The table lists 7 crystals of space group C2/m that contain oxygen with their band gap and maximum atomic spin moment, calculated with LDA in Quantum ESPRESSO 7.5. The mean atomic mass requires no calculation beyond the formula.

| crystal | band gap (eV) | mean atomic mass (u) | max. spin moment of an atom (μB) |
|---|---|---|---|
| Li2MnO3 | 1.564 | 19.5 | 2.275 |
| Mn2P2O7 | 1.196 | 25.8 | 4.055 |
| Mn3Cd2O8 | 0.356 | 39.8 | 2.367 |
| Cr3SnO8 | 0.000 | 33.6 | 1.642 |
| FeHgPd2O4 | 0.000 | 66.7 | 1.344 |
| VIr3O8 | 0.000 | 63.0 | 0.401 |
| V2Mn2O7 | 0.000 | 29.4 | 3.522 |

Where the maximum atomic spin moment is larger, the mean atomic mass is mostly lower. An exception is V2Mn2O7: its maximum atomic spin moment is larger than that of Li2MnO3 (3.522 μB against 2.275 μB), yet its mean atomic mass is higher (29.4 u against 19.5 u). Mean maximum atomic spin moment: 3.055 μB for the 4 crystals that contain manganese, 1.129 μB for all others.